## Results for crystals that contain nitrogen: shear modulus and volume per atom

The table that follows gives calculated values of shear modulus and volume per atom for 19 crystals that contain nitrogen. All calculations were run in UPET 0.3.1 with PET-MAD-S 1.6.

```
crystal      structure  shear modulus (GPa)  volume per atom (Å³)
Al2GaB3N6         P31m                141.4                   8.3
B2PN             P-4m2                186.1                   8.8
ScAl4InN6         C2/m                164.3                   9.5
Ti4MoN5           C2/m                128.3                   9.6
TiMoN2            C2/m                163.3                   9.9
Ti2NbMoN4         Cmmm                108.8                  10.0
W2Mo3N5          P-6m2                109.5                  10.1
TiNbN2            Pmm2                214.1                  10.3
Ti2Nb2CN3       I4/mmm                133.7                  10.4
Si3CN4              Pm                105.1                  10.6
ZrNbN2           Fd-3m                102.1                  11.5
Sc3InN4           Pmmm                138.3                  11.6
Zr4Hf3N7          C2/m                132.4                  11.9
ScInN2            C2/c                118.4                  11.9
HfGaN2F          P-6m2                 39.9                  12.0
Mg2AuN             R3m                 45.7                  14.3
Al3Ga4As4N3        R3m                 46.3                  17.4
LuSbPNF2            Pm                 18.0                  18.0
Y3ZnN            Pm-3m                 53.5                  21.7
```

Broadly speaking, shear modulus and volume per atom move in opposite directions: the crystals whose shear modulus is higher mostly show a smaller volume per atom. Counter to this trend, the shear modulus of Sc3InN4 (138.3 GPa) is higher than that of Ti2NbMoN4 (108.8 GPa), and yet the volume per atom of Sc3InN4 (11.6 Å³) is larger than that of Ti2NbMoN4 (10.0 Å³).